### Longitudinal speed of sound, shear modulus and density across a set of crystals that contain vanadium

I ran MACE-MPA-0 calculations in MACE 0.3.16 for 13 crystals that contain vanadium, and the table gives the resulting longitudinal speed of sound, shear modulus and density. The mean atomic mass was not a result of the calculations but followed from the formula.

```
crystal    structure  longitudinal speed of sound (km/s)  shear modulus (GPa)  mean atomic mass (u)  density (g/cm³)
HfVC            P3m1                                 4.9                 63.5                 80.48            9.908
HfTaVC2          R3m                                 5.5                 95.5                 86.88           11.488
HfV2NiSi4         Pm                                 5.6                 46.4                 56.43            6.837
Ti3V2Ge3    P6_3/mcm                                 6.4                 72.5                 57.92            6.332
HfNbV2N4      P4/mmm                                 6.6                103.3                 53.66            8.675
ZrVCo2Si2     Pmn2_1                                 6.7                 80.7                 52.70            6.462
VCr2WN4         P3m1                                 6.8                117.5                 49.35            9.165
ScTa2VO8        Imm2                                 6.8                 89.6                 48.82            6.815
TiVCo2Si2     Pmn2_1                                 7.2                 88.1                 45.47            5.977
TaVC2           P2/m                                 7.3                182.9                 63.98           10.409
Zr2VN3        I4/mmm                                 7.6                110.2                 45.90            6.701
Ti4V4CN7        Amm2                                 8.8                140.6                 31.58            5.777
VCrMo2N4       P-6m2                                 8.9                183.3                 43.86            7.833
```

There was a general tendency for a higher longitudinal speed of sound to go with a lower mean atomic mass. TaVC2 and ZrVCo2Si2 did not fit this. The longitudinal speed of sound of TaVC2 was higher (7.3 km/s against 6.7 km/s), but its mean atomic mass was higher, 63.98 u against 52.70 u.